This page gives calculated mean nearest-neighbour distance and minimum direct gap for 8 crystals of two elements. The calculations were done in VASP at the AM05 level.

| crystal | structure | mean nearest-neighbour distance (Å) | minimum direct gap (eV) |
|---|---|---|---|
| SiGe3 | P-6m2 | 2.4220 | 0.26 |
| CdS | NiAs type | 2.7247 | 0.66 |
| BaS2 | C2/c | 2.4465 | 1.63 |
| GaN | zinc blende | 1.9462 | 1.83 |
| GaP | zinc blende | 2.3556 | 1.88 |
| GeN2 | Pa-3 | 1.6312 | 2.74 |
| Si3N4 | P31c | 1.7318 | 4.66 |
| SiO2 | P6_3/mmc | 1.6107 | 5.64 |

On the whole, the mean nearest-neighbour distance and the minimum direct gap move in opposite directions: a larger mean nearest-neighbour distance tends to come with a smaller minimum direct gap. The trend breaks for CdS and SiGe3. CdS has a mean nearest-neighbour distance of 2.7247 Å and SiGe3 one of 2.4220 Å, yet the minimum direct gap is 0.66 eV for CdS and 0.26 eV for SiGe3, so larger for CdS.